**Calculated density and volume per atom of crystals of space group R-3**

Calculations with SevenNet-0+D3(BJ), run in SevenNet, provide the density and volume per atom of the 13 crystals of space group R-3 listed below. The mean atomic mass is obtained from the formula, not from the computational results.

| crystal | mean atomic mass (u) | density (g/cm³) | volume per atom (Å³) |
|---|---|---|---|
| Li8SnO6 | 18.01 | 3.5 | 8.6 |
| Sc4Ti3O12 | 27.13 | 4.2 | 10.7 |
| LiNbO3 | 29.57 | 4.4 | 11.2 |
| Sc4Zr2TiO12 | 31.69 | 4.5 | 11.6 |
| NaNbO3 | 32.78 | 4.2 | 13.0 |
| KNbO3 | 36.00 | 3.9 | 15.4 |
| CsNbF6 | 42.48 | 3.8 | 18.4 |
| ScGaIn2O6 | 44.03 | 6.1 | 11.9 |
| CsSbF6 | 46.08 | 4.2 | 18.3 |
| La2InFeO6 | 54.45 | 6.8 | 13.2 |
| AgSbO3 | 55.53 | 6.6 | 13.9 |
| MgTiBi2O6 | 58.61 | 7.9 | 12.3 |
| Ba2LaTaO6 | 69.05 | 7.0 | 16.3 |

The volume per atom ranges from 8.6 Å³ for Li8SnO6 to 18.4 Å³ for CsNbF6. A larger volume per atom is usually accompanied by a higher mean atomic mass in this table. An exception is CsNbF6 compared with MgTiBi2O6. Its volume per atom is larger: 18.4 Å³ versus 12.3 Å³. Its mean atomic mass is lower: 42.48 u versus 58.61 u. For the 3 crystals that contain scandium, the volume per atom averages 11.4 Å³. The other crystals have a mean value of 14.1 Å³.